# Bulk modulus, mean nearest-neighbour distance, formation energy and shear modulus of crystals of three elements

Here are bulk modulus, mean nearest-neighbour distance, formation energy and shear modulus for 9 crystals of three elements. All values come from SOGGA calculations run in VASP.

```
crystal,bulk modulus (GPa),mean nearest-neighbour distance (Å),formation energy (eV/atom),shear modulus (GPa)
Ga6As5N (P31m),82.43,2.2303,-0.26,45.76
W2S5O (I4/mmm),119.77,2.1643,-0.30,44.70
CaCuBi (half-Heusler),55.92,2.8396,-0.46,35.32
MgBe3Se4 (P-43m),70.58,2.2859,-0.77,33.43
Mg3BeSe4 (P-43m),55.13,2.3736,-0.99,19.26
YAl3O6 (R3),198.86,1.9039,-3.13,107.77
LaScO3 (P-6m2),117.47,2.2059,-3.22,37.93
LaLuO3 (P-6m2),110.76,2.2848,-3.24,39.65
Y3AlO6 (R3),154.02,2.0268,-3.37,70.49
```

The shear modulus runs from 19.26 GPa for Mg3BeSe4 up to 107.77 GPa for YAl3O6. On the whole, crystals with a higher shear modulus have a smaller mean nearest-neighbour distance, though not every pair follows this.

Not every pair follows it. For Ga6As5N the shear modulus is 45.76 GPa and for W2S5O it is 44.70 GPa, but the mean nearest-neighbour distance of Ga6As5N (2.2303 Å) is larger than that of W2S5O (2.1643 Å). Splitting the table: the 5 crystals that contain oxygen average 60.11 GPa in shear modulus, the rest 33.44 GPa.